Table 1 gives calculated values of minimum direct gap and effective hole mass for 9 crystals of space group Pnma. The calculations used LDA and were run in VASP 6.6.1. Before these calculations, all structures had been relaxed with r2SCAN+D3(BJ).

| crystal | minimum direct gap (eV) | hole mass (mₑ) |
|---|---|---|
| Se2C | 2.173 | 1.103 |
| BiSI | 1.652 | 1.327 |
| Te2C | 0.980 | 0.596 |
| BiSCl | 1.803 | 0.778 |
| CO2 | 6.458 | 3.622 |
| BiIO | 1.991 | 0.743 |
| CS2 | 2.940 | 1.562 |
| H9C14I | 2.492 | 3.448 |
| BiSeI | 1.425 | 0.912 |

The minimum direct gap ranges from 0.980 eV for Te2C to 6.458 eV for CO2. In most cases, a larger effective hole mass goes with a larger minimum direct gap. BiSI runs against this tendency when compared with BiIO. Its effective hole mass is larger, with 1.327 mₑ as opposed to 0.743 mₑ. Its minimum direct gap, however, is smaller, with 1.652 eV as opposed to 1.991 eV.